For this screening we calculated the surface energy, band gap and ionisation energy of 9 films with (100) faces using PBEsol as implemented in Quantum ESPRESSO, and the results are collected in the table.

```
crystal        crystal structure   film  surface energy (J/m²)  band gap (eV)  ionisation energy (eV)
Cd3Te2Se(100)              I-4m2  6.7 Å                    0.3            1.3                     5.3
SnPb4Se5(100)             I4/mmm  8.6 Å                    0.4            0.7                     4.5
In5As4P(100)               I-4m2  4.3 Å                    0.5            1.5                     5.1
AlIn4As5(100)              I-4m2  8.5 Å                    0.6            0.9                     5.0
GaIn2P3(100)                Imm2  8.1 Å                    0.7            1.2                     5.3
TaNbO5(100)               Pmn2_1  9.6 Å                    0.8            2.1                     6.2
HfTiO4(100)              P-42_1m  7.1 Å                    1.1            2.6                     7.6
SnO2(100)               P4_2/mnm  4.8 Å                    1.3            1.8                     8.1
MgGeN2(100)               Pna2_1  8.2 Å                    1.7            1.4                     4.9
```

There is a general tendency for a larger band gap to come with a higher ionisation energy, with some exceptions. Not every crystal fits, though. GaIn2P3(100) has an ionisation energy of 5.3 eV against 4.9 eV for MgGeN2(100), but its band gap, at 1.2 eV, is smaller than the 1.4 eV of MgGeN2(100). Of all the crystals, 3 contain oxygen. Their mean ionisation energy is 7.3 eV, against 5.0 eV for the remaining ones.